## Crystals of space group P4/mnc, calculated lattice parameter a, formation energy and effective electron mass

The 6 crystals of space group P4/mnc in the table come with their lattice parameter a, formation energy and effective electron mass. These are PBE results from VASP 6.6.1.

| crystal | a (Å) | formation energy (eV/atom) | electron mass (mₑ) |
|---|---|---|---|
| Ag2SnCl6 | 8.16 | -0.72 | 0.4 |
| K2SnI6 | 7.99 | -0.97 | 0.3 |
| Na2SnCl6 | 7.72 | -1.34 | 0.7 |
| K2PbBr6 | 7.55 | -1.14 | 0.4 |
| Rb2SnCl6 | 7.36 | -1.52 | 0.6 |
| K2SnCl6 | 7.18 | -1.49 | 0.7 |

- Ag2SnCl6 has the largest lattice parameter a here (8.16 Å). K2SnCl6 has the smallest (7.18 Å).
- Where the lattice parameter a is larger, the formation energy is usually higher too.
- Na2SnCl6 and K2PbBr6 go against this tendency. Na2SnCl6 has the larger lattice parameter a (7.72 Å against 7.55 Å), but its formation energy is lower (-1.34 eV/atom against -1.14 eV/atom).
- The lattice parameter a goes up and down along Na2SnCl6 7.72 Å, K2SnCl6 7.18 Å, Rb2SnCl6 7.36 Å.